Computed density and volume per atom of crystals of space group Pm

This table collects calculated density and volume per atom for 14 crystals of space group Pm. The calculations used PBEsol and were carried out in VASP. No calculation is needed for the mean atomic mass, which is fixed by the formula.

```
crystal,mean atomic mass (u),density (g/cm³),volume per atom (Å³)
Zr2TiTaSi4,65.45,6.80,15.992
Co2PdPtSi4,66.46,8.50,12.981
TiPtSiGe,85.92,9.11,15.653
Zn2TeSe,84.33,5.59,25.061
Cd3Ag5,109.57,10.23,17.793
PdPt3Si4,100.50,11.27,14.810
Nb3Si5Ge4C4,47.36,5.73,13.712
Zr3TiN2,58.26,6.53,14.809
HgPb3Se4,142.26,7.17,32.945
ZrNb3Si4,60.29,6.40,15.634
Pb4TeSeS2,137.44,7.90,28.905
Si2GeSnC4,36.94,5.09,12.064
NiCu4Ag,70.12,9.62,12.101
NiRuSiGe,65.12,8.19,13.198
```

There is a positive tendency: where the mean atomic mass is higher, the volume per atom is usually larger. NiCu4Ag is an exception to this: its mean atomic mass is higher than that of Zr3TiN2 (70.12 u against 58.26 u), yet its volume per atom is smaller (12.101 Å³ against 14.809 Å³). HgPb3Se4 shows the largest volume per atom in the table (32.945 Å³). The smallest volume per atom belongs to Si2GeSnC4 (12.064 Å³). For TiPtSiGe and Zn2TeSe, the mean atomic mass hardly differs (85.92 u against 84.33 u), whereas the volume per atom differs markedly (15.653 Å³ against 25.061 Å³).

Calculations of this kind do not show whether all of these crystals can be made. Some of them exist only on paper.